# Computed shear modulus, elastic constant C12 and longitudinal speed of sound of crystals of three elements

For 18 crystals of three elements we compute the shear modulus, elastic constant C12 and longitudinal speed of sound with PET-OMAD-S in UPET. The table gives the values.

```
crystal   structure  shear modulus (GPa)  C12 (GPa)  longitudinal speed of sound (km/s)
Sc6GaN7        R-3m                  129     100.31                                 8.7
Al4P3N        P-43m                   52      77.70                                 8.2
Ti2MoN3      I4/mmm                  119     289.39                                 8.0
Hf3AlB8      P6/mmm                  179      86.30                                 7.0
Ca3SbN        Pm-3m                   54      24.61                                 5.9
KNbS2      P6_3/mmc                   40      60.73                                 5.6
Ga3AsP2        P3m1                   42      45.96                                 5.3
In2PN          P3m1                   36      57.60                                 4.8
TaW6Mo         R-3m                  109     204.06                                 4.8
Ge4Se3S      P4/mmm                   32      71.27                                 4.4
BaGeF6         R-3m                   25      38.28                                 4.2
HfInCu2     Heusler                   48     107.23                                 4.1
YOs4Sb12       Im-3                   44      51.96                                 4.0
AlGa3Sb4      P-4m2                   27      18.96                                 4.0
Sc2SnTe4      I-4m2                   27      14.50                                 3.8
LiPF6           R-3                   17      -1.02                                 3.8
ZrCu2Sb2      P-3m1                   30      80.58                                 3.8
Li3MgCd4      P-4m2                   21       3.06                                 3.6
```

Sorting by shear modulus, we find that the longitudinal speed of sound mostly rises along with it. A comparison of HfInCu2 and In2PN runs against this tendency. HfInCu2 has the higher shear modulus of the two (48 GPa against 36 GPa), while its longitudinal speed of sound (4.1 km/s) is lower than that of In2PN (4.8 km/s). Another exception concerns YOs4Sb12 and Ge4Se3S. The shear modulus of YOs4Sb12 reaches 44 GPa, while that of Ge4Se3S is 32 GPa, but the longitudinal speed of sound of YOs4Sb12 is lower at 4.0 km/s compared with 4.4 km/s for Ge4Se3S.